# On the net spin moments per atom of crystals of four elements

In the table that follows, 14 crystals of four elements are listed together with their net spin moments per atom, as calculated with vdW-DF-cx in VASP. Relaxation of the crystal structures had been carried out with PBEsol before the present calculations were made. The mean atomic mass is included for comparison. It is obtained from the formula rather than from the calculations.

```
crystal     structure  mean atomic mass (u)  net moment per atom (μB)
MnCoRu2Ge2       P3m1                 76.88                      0.67
MnCoMo2Ge2       P3m1                 75.17                      0.50
MnFeNi5Pt      P4/mmm                 74.92                      1.22
MnFe2CoGe2       P3m1                 61.80                      0.67
MnCr2CoGe2       P3m1                 60.52                      0.70
SrRu2PbO6       Fm-3m                 59.30                      0.33
V2CoPtSi4          Pm                 58.53                      0.03
Hf2Ti2VN5        Imm2                 57.37                      0.04
Sc2V2CoCu      P4/mmm                 52.38                      0.11
BaSrRu2O6       Fm-3m                 52.31                      0.29
SrYCoO4          Cmmm                 42.78                      0.01
SrYCoO4          Cmcm                 42.78                      0.06
SrCaRu2O6       Fm-3m                 42.58                      0.32
Zr2Ti2VN5        Imm2                 39.92                      0.04
```

In general, a larger net spin moment per atom is accompanied by a higher mean atomic mass, although the relation is not strict. An exception is provided by SrCaRu2O6 and V2CoPtSi4. The net spin moment per atom is larger for SrCaRu2O6, at 0.32 μB compared with 0.03 μB, yet the mean atomic mass of SrCaRu2O6 is lower, at 42.58 u compared with 58.53 u. The net spin moment per atom ranges from 0.01 μB for SrYCoO4 (Cmmm) to 1.22 μB for MnFeNi5Pt. Averaged over the 5 crystals that contain manganese, the net spin moment per atom amounts to 0.75 μB. For the rest of the table the corresponding mean is 0.14 μB.